Poisson's ratio, transverse speed of sound, Young's modulus and mean nearest-neighbour distance of crystals that contain dysprosium

I calculated the Poisson's ratio, transverse speed of sound, Young's modulus and mean nearest-neighbour distance of 8 crystals that contain dysprosium with PET-OMat-S, using UPET 0.3.1, and the table lists the results.

| crystal | structure | Poisson's ratio | transverse speed of sound (km/s) | Young's modulus (GPa) | mean nearest-neighbour distance (Å) |
|---|---|---|---|---|---|
| DyLuIr6B4 | P6/mmm | 0.2976 | 2.728 | 305 | 2.37 |
| DyFeCo4 | P-6m2 | 0.3067 | 2.551 | 154 | 2.49 |
| CeDyFe2Si2 | P4mm | 0.2836 | 2.510 | 118 | 2.51 |
| DyLuZn17 | R3m | 0.2651 | 2.356 | 111 | 2.62 |
| DyFePd4 | P-6m2 | 0.3536 | 2.038 | 113 | 2.71 |
| DyFePt4 | P-6m2 | 0.3518 | 1.860 | 145 | 2.72 |
| DyPtBi | half-Heusler | 0.2793 | 1.902 | 114 | 2.92 |
| DyZrHf2 | Pmm2 | 0.2276 | 2.251 | 129 | 3.20 |

I find the largest mean nearest-neighbour distance for DyZrHf2 and the smallest for DyLuIr6B4, at 3.20 Å and 2.37 Å respectively. A larger mean nearest-neighbour distance mostly goes with a lower transverse speed of sound in this table. DyZrHf2 has a larger mean nearest-neighbour distance than DyFePt4 (3.20 Å against 2.72 Å), yet its transverse speed of sound is higher: 2.251 km/s against 1.860 km/s.